The maximum shift of a host atom and maximum gap near the Fermi level of hydrogen interstitials

For 7 hydrogen interstitials, the following table gives the maximum shift of a host atom and maximum gap near the Fermi level. All values were calculated with PBEsol, using Quantum ESPRESSO.

| crystal | crystal structure | defect | max. shift of a host atom (Å) | max. gap near the Fermi level (eV) |
|---|---|---|---|---|
| GaAlN2 | P-4m2 | H interstitial, cell of 33 atoms | 0.279 | 2.663 |
| Zr3TiO8 | I-42m | H interstitial, cell of 25 atoms | 0.358 | 3.330 |
| AlGaIn2O6 | P-6m2 | H interstitial, cell of 31 atoms | 0.394 | 1.630 |
| YScTa2O8 | P2 | H interstitial, cell of 25 atoms | 0.303 | 3.470 |
| Al8SbAs7 | Pm | H interstitial, cell of 33 atoms | 0.409 | 1.104 |
| Si | diamond | H interstitial, cell of 33 atoms | 0.436 | 0.231 |
| TiO2 | I4_1/amd | H interstitial, cell of 31 atoms | 0.311 | 2.319 |

Looking down the column for maximum shift of a host atom, we find the largest value for the H interstitial in Si (0.436 Å) and the smallest for the H interstitial in GaAlN2 (0.279 Å). By and large, the maximum shift of a host atom falls as the maximum gap near the Fermi level rises in this table, so that a larger maximum gap near the Fermi level usually means a smaller maximum shift of a host atom. Compare the H interstitial in Zr3TiO8 with the H interstitial in GaAlN2. The maximum gap near the Fermi level of the H interstitial in Zr3TiO8 is 3.330 eV, that of the H interstitial in GaAlN2 2.663 eV, and yet the maximum shift of a host atom of the H interstitial in Zr3TiO8 (0.358 Å) is larger than that of the H interstitial in GaAlN2 (0.279 Å).